## Crystals that contain chromium: density of states near the Fermi level and net spin moment per atom

For this report, the density of states near the Fermi level and net spin moment per atom of 14 crystals that contain chromium were calculated with WC using Quantum ESPRESSO 7.5, and the results are collected in the following table. The crystal structures used here had already been relaxed with PBE before these calculations were carried out.

| crystal | DOS within 0.2 eV of the Fermi level (states/eV per atom) | net moment per atom (μB) |
|---|---|---|
| CrPb (NiAs type) | 0.8 | 1.75 |
| CrSb (NiAs type) | 0.6 | 1.41 |
| CrAs (NiAs type) | 0.6 | 1.23 |
| Li2CrTe2 (P-4m2) | 0.4 | 0.80 |
| La2CrFeO6 (R-3) | 0.6 | 0.76 |
| HfCr2AlN4 (P2/m) | 0.2 | 0.63 |
| ZrHf2Cr2N5 (I4/mmm) | 0.4 | 0.54 |
| HfTiCr2N4 (P2/m) | 0.3 | 0.51 |
| Ta2CrN3 (Immm) | 0.6 | 0.44 |
| Nb2CrN3 (Immm) | 0.5 | 0.43 |
| Rb2CrHgF6 (Fm-3m) | 0.9 | 0.23 |
| Ti4CrN5 (R-3m) | 0.4 | 0.21 |
| Cr6CoCu (P-6m2) | 1.5 | 0.11 |
| Cr2PI (Pmn2_1) | 0.7 | 0.00 |

The density of states near the Fermi level ranges from 0.2 states/eV per atom for HfCr2AlN4, which has the lowest density of states near the Fermi level, up to 1.5 states/eV per atom for Cr6CoCu, which has the highest density of states near the Fermi level. Comparing the density of states near the Fermi level with the net spin moment per atom, no clear relation between the two can be seen for these crystals. A mean density of states near the Fermi level of 0.3 states/eV per atom is found for the 3 crystals that contain hafnium, against 0.7 states/eV per atom for all the others.